## Calculated mean nearest-neighbour distance and density of crystals that contain tungsten

The table that follows gathers 8 crystals that contain tungsten together with their mean nearest-neighbour distance and density. The values are not measured but calculated, with SevenNet-0+D3(BJ) as implemented in SevenNet 0.13.0. The column of mean atomic masses stands apart from the others: its values follow from the composition alone.

```
crystal	structure	mean atomic mass (u)	mean nearest-neighbour distance (Å)	density (g/cm³)
CaWS4	I4_1/a	58.7	2.3254	4.187
BaCaW2S8	I-4	66.8	2.3419	4.344
BaWS4	I4_1/a	74.9	2.3587	4.529
W3MoS8	Imm2	75.3	2.4073	7.243
W2Mo2Se3S5	Cm	79.7	2.4348	7.291
WSeS	C2/m	98.3	2.4412	8.671
WSeS	P-3m1	98.3	2.4545	8.664
WSe2	P6_3/mmc	113.9	2.5382	9.372
```

Of the crystals in the table, WSe2 has the largest mean nearest-neighbour distance, 2.5382 Å, and CaWS4 the smallest, 2.3254 Å. Looking down the table, I see that the crystals with a larger mean nearest-neighbour distance mostly show a higher mean atomic mass too.